# Crystals of space group Cm: Young's modulus and mean nearest-neighbour distance

For 11 crystals of space group Cm, the table gives the Young's modulus and mean nearest-neighbour distance as obtained from MACE-MPA-0+D3(BJ) calculations carried out with MACE 0.3.16.

```json
[
  {"crystal": "Al5InAs5P", "Young's modulus (GPa)": 91, "mean nearest-neighbour distance (Å)": 2.43},
  {"crystal": "Ga6Sb3As2P", "Young's modulus (GPa)": 82, "mean nearest-neighbour distance (Å)": 2.48},
  {"crystal": "Al3In3Sb2As2P2", "Young's modulus (GPa)": 70, "mean nearest-neighbour distance (Å)": 2.49},
  {"crystal": "Al6SbAs3P2", "Young's modulus (GPa)": 96, "mean nearest-neighbour distance (Å)": 2.41},
  {"crystal": "HfIn2GeO7", "Young's modulus (GPa)": 103, "mean nearest-neighbour distance (Å)": 1.90},
  {"crystal": "Zr2SeS3", "Young's modulus (GPa)": 58, "mean nearest-neighbour distance (Å)": 2.57},
  {"crystal": "Hf4Se7S", "Young's modulus (GPa)": 63, "mean nearest-neighbour distance (Å)": 2.63},
  {"crystal": "Zn2AlGa2InO8", "Young's modulus (GPa)": 161, "mean nearest-neighbour distance (Å)": 1.95},
  {"crystal": "Zn2Al2GaInO8", "Young's modulus (GPa)": 178, "mean nearest-neighbour distance (Å)": 1.93},
  {"crystal": "Bi5SbS9", "Young's modulus (GPa)": 43, "mean nearest-neighbour distance (Å)": 2.75},
  {"crystal": "In3Sb3Te5SeS3", "Young's modulus (GPa)": 34, "mean nearest-neighbour distance (Å)": 2.78}
]
```

The largest mean nearest-neighbour distance in the table belongs to In3Sb3Te5SeS3 (2.78 Å), the smallest to HfIn2GeO7 (1.90 Å). As a rule, though not always, a crystal with a larger mean nearest-neighbour distance has a lower Young's modulus. The trend does not hold for Hf4Se7S and Zr2SeS3. With 2.63 Å, Hf4Se7S has the larger mean nearest-neighbour distance (against 2.57 Å for Zr2SeS3), but its Young's modulus is higher: 63 GPa against 58 GPa. With 1.90 Å and 1.93 Å, HfIn2GeO7 and Zn2Al2GaInO8 are close in mean nearest-neighbour distance, yet their Young's modulus is 103 GPa and 178 GPa respectively.